Table of work function and surface energy for films that contain molybdenum

Values of work function and surface energy for 11 films that contain molybdenum follow. They were calculated with PBEsol in GPAW.

| crystal | crystal structure | film | work function (eV) | surface energy (J/m²) |
|---|---|---|---|---|
| NbWMo2(010) | Cmmm | 6.7 Å | 4.8 | 3.19 |
| MoAsP(010) | Cmc2_1 | 22.9 Å | 4.8 | 1.25 |
| VMoGe4(100) | P2_1/m | 6.3 Å | 4.7 | 1.94 |
| TlMo3Te3(0001) | P6_3/m | 11.4 Å | 4.6 | 0.90 |
| WMo2C3(010) | Cm | 5.8 Å | 4.5 | 3.88 |
| MoSiSn(0001) | P3_212 | 11.7 Å | 4.3 | 1.43 |
| W2Mo(001) | I4/mmm | 14.2 Å | 4.2 | 4.38 |
| In2WMoAs2(100) | C2/m | 18.7 Å | 4.1 | 0.73 |
| W3Mo2(001) | C2/m | 10.0 Å | 3.9 | 3.65 |
| Ta6Mo(001) | C2/m | 21.7 Å | 3.9 | 3.06 |
| MoPb2(0001) | P6_422 | 7.6 Å | 3.8 | 0.40 |

No clear link between surface energy and work function appears in these data.